Mean nearest-neighbour distance, minimum optical phonon frequency and maximum zone-centre phonon frequency without LO shift of crystals of space group Cmcm that contain silicon

Table entries give the mean nearest-neighbour distance, minimum optical phonon frequency and maximum zone-centre phonon frequency without LO shift for 14 crystals of space group Cmcm that contain silicon. These values come from PBEsol calculations carried out in VASP.

```
crystal  mean nearest-neighbour distance (Å)  min. optical phonon at Γ (cm⁻¹)  max. phonon at Γ, no LO shift (cm⁻¹)
BaSi                                    2.92                               75                                348.21
SrSi                                    2.85                              110                                353.11
CaSi                                    2.74                              151                                382.42
YbSi                                    2.72                               84                                394.91
YSi                                     2.70                              151                                350.25
ScSi                                    2.58                              187                                400.37
HfSi2                                   2.55                              115                                446.60
NbSi2                                   2.51                              113                                445.33
NbSi                                    2.49                              185                                461.34
TiSi2                                   2.49                              197                                467.28
TiSi                                    2.46                              190                                462.73
Si                                      2.34                               55                                528.34
MgSiO3                                  1.85                              209                                805.69
TiSiO4                                  1.67                              -69                                995.12
```

No clear trend connects the minimum optical phonon frequency with the mean nearest-neighbour distance here. The minimum optical phonon frequency ranges from -69 cm⁻¹ for TiSiO4 to 209 cm⁻¹ for MgSiO3. Some frequencies in the table carry a negative sign. These entries stand for imaginary modes. Their presence shows that the structure is not stable in this form.